A table of films that contain cobalt with their surface energy and mean nearest-neighbour distance

For this exercise, the surface energy and mean nearest-neighbour distance of 14 films that contain cobalt were calculated with MACE-MPA-0, using MACE, and collected in the table below.

| crystal | crystal structure | film | surface energy (J/m²) | mean nearest-neighbour distance (Å) |
|---|---|---|---|---|
| CoTe2(010) | Pnnm | 12.6 Å | 0.336 | 2.52 |
| CoPdSiGe(001) | P2_1 | 14.1 Å | 0.989 | 2.34 |
| LiCoAs(100) | P4/nmm | 9.4 Å | 1.058 | 2.43 |
| LaCoSi(100) | P4/nmm | 6.0 Å | 1.139 | 2.48 |
| Ti2CoCuSb2(11-20) | R3m | 6.3 Å | 1.280 | 2.51 |
| Al3CoNiPt(110) | C2/m | 9.7 Å | 1.525 | 2.45 |
| CoPd(11-20) | WC type | 5.3 Å | 1.645 | 2.45 |
| Co2SiGe(100) | C2/m | 5.8 Å | 1.666 | 2.34 |
| Mn2CoGe(110) | F-43m | 8.0 Å | 1.679 | 2.45 |
| CoNiSi2(100) | Pmn2_1 | 4.8 Å | 2.000 | 2.24 |
| Co3Si(0001) | P6_3/mmc | 7.9 Å | 2.058 | 2.44 |
| FeCoPt(100) | Imm2 | 6.6 Å | 2.065 | 2.51 |
| Al3CoRhRu(010) | Amm2 | 4.1 Å | 2.176 | 2.53 |
| CoNiRu(010) | Pmm2 | 8.9 Å | 2.548 | 2.46 |

In this set, the surface energy ranged from 0.336 J/m² for CoTe2(010) to 2.548 J/m² for CoNiRu(010). Sorting the crystals by surface energy left their mean nearest-neighbour distance values in no recognisable order. The 3 crystals that contain nickel had a mean surface energy of 2.024 J/m², against 1.463 J/m² for the rest.